This table holds the volume per atom and formation energy that I calculated for 15 crystals that contain nitrogen. The calculations were done with PET-OMat-S in UPET 0.3.1.

| crystal | structure | volume per atom (Å³) | formation energy (eV/atom) |
|---|---|---|---|
| HfPbN2 | Ima2 | 18.3 | -0.7496 |
| RbTiCuN2 | P-4m2 | 17.0 | -0.5575 |
| La4B2N5 | C2/m | 15.0 | -1.4005 |
| ZrWN2 | P-6m2 | 12.9 | -0.8692 |
| Mo2N | P6_3/mmc | 12.2 | -0.3406 |
| Sc2BN3 | P3m1 | 12.0 | -1.0024 |
| InNi3N | Pm-3m | 11.6 | -0.1011 |
| TaNb3N4 | C2 | 11.1 | -1.1627 |
| ScTiN2 | P3m1 | 10.5 | -1.8791 |
| YAl2GaN4 | C2/m | 10.4 | -0.9508 |
| GaFe3N | Pm-3m | 10.3 | -0.1880 |
| VW3CN3 | P3m1 | 10.1 | -0.4300 |
| ScAlN2 | Pmmn | 10.1 | -1.5363 |
| Ti2CN | Cm | 9.9 | -1.3628 |
| ScAlB2N4 | P3m1 | 9.1 | -0.8633 |

The largest value of volume per atom in this set, 18.3 Å³, is that of HfPbN2. The smallest, 9.1 Å³, is that of ScAlB2N4. No clear connection between the formation energy and the volume per atom shows up in these results. I obtain almost equal formation energies for ZrWN2 and ScAlB2N4, -0.8692 eV/atom and -0.8633 eV/atom, yet a volume per atom of 12.9 Å³ for ZrWN2 and 9.1 Å³ for ScAlB2N4.